## Films that contain tellurium compared by mean nearest-neighbour distance, surface energy and maximum atomic spin moment

For 9 films that contain tellurium we give the mean nearest-neighbour distance, surface energy and maximum atomic spin moment. All values were computed with PBE using VASP.

| crystal | crystal structure | film | mean nearest-neighbour distance (Å) | surface energy (J/m²) | max. spin moment of an atom (μB) |
|---|---|---|---|---|---|
| MnZnTeO(11-20) | P3m1 | 3.9 Å | 2.097 | −0.1 | 4.343 |
| Zn2CrTe3(010) | Imm2 | 13.2 Å | 2.645 | 0.2 | 3.617 |
| Eu2TeS(110) | P4/mmm | 6.2 Å | 2.956 | 0.3 | 6.660 |
| Mn2TeS(11-20) | R3m | 8.3 Å | 2.462 | 0.3 | 4.381 |
| MnTe2(001) | Pa-3 | 9.6 Å | 2.705 | 0.3 | 3.594 |
| CrTe(10-10) | NiAs type | 7.1 Å | 2.823 | 0.4 | 3.718 |
| FeTe(10-10) | NiAs type | 10.7 Å | 2.569 | 0.6 | 2.291 |
| CrNiTe2(010) | Imm2 | 11.4 Å | 2.626 | 0.6 | 3.524 |
| Ce2TeO2(101) | I4/mmm | 3.9 Å | 2.397 | 0.7 | 0.938 |

Crystals with a larger maximum atomic spin moment mostly have a lower surface energy. Compare Eu2TeS(110) with MnZnTeO(11-20): the maximum atomic spin moment is 6.660 μB and 4.343 μB respectively, so Eu2TeS(110) has the larger maximum atomic spin moment, yet its surface energy is higher (0.3 J/m² against −0.1 J/m²).